This page gives calculated mean nearest-neighbour distance, formation energy and minimum optical phonon frequency for 7 crystals of space group Pmm2. The calculations were done in UPET 0.3.1 at the PET-OMAD-S level. The mean atomic mass column is taken from the formula rather than from the calculations.

| crystal | mean nearest-neighbour distance (Å) | formation energy (eV/atom) | mean atomic mass (u) | min. optical phonon at Γ (cm⁻¹) |
|---|---|---|---|---|
| HfTa2NbC4 | 2.222 | −0.78 | 85 | 92 |
| Zr3Ti5Si8 | 2.644 | −0.61 | 46 | −92 |
| ZrHf3Si4 | 2.706 | −0.56 | 92 | −100 |
| Pb4Te2SeS | 3.035 | −0.43 | 149 | −64 |
| Lu2In3Sn3 | 3.168 | −0.41 | 131 | 46 |
| InSbAsP | 2.734 | 0.00 | 86 | −129 |
| CuAg2Sn | 2.812 | 0.01 | 99 | 68 |

The formation energy ranges from −0.78 eV/atom for HfTa2NbC4 up to 0.01 eV/atom for CuAg2Sn. There is a rough trend that the mean nearest-neighbour distance is larger where the formation energy is higher. InSbAsP and Pb4Te2SeS do not follow this. The formation energy of InSbAsP is higher (0.00 eV/atom versus −0.43 eV/atom), but its mean nearest-neighbour distance of 2.734 Å is smaller than the 3.035 Å of Pb4Te2SeS. Where a phonon frequency in the table is negative, read it as imaginary. It tells us the structure isn't stable in this form.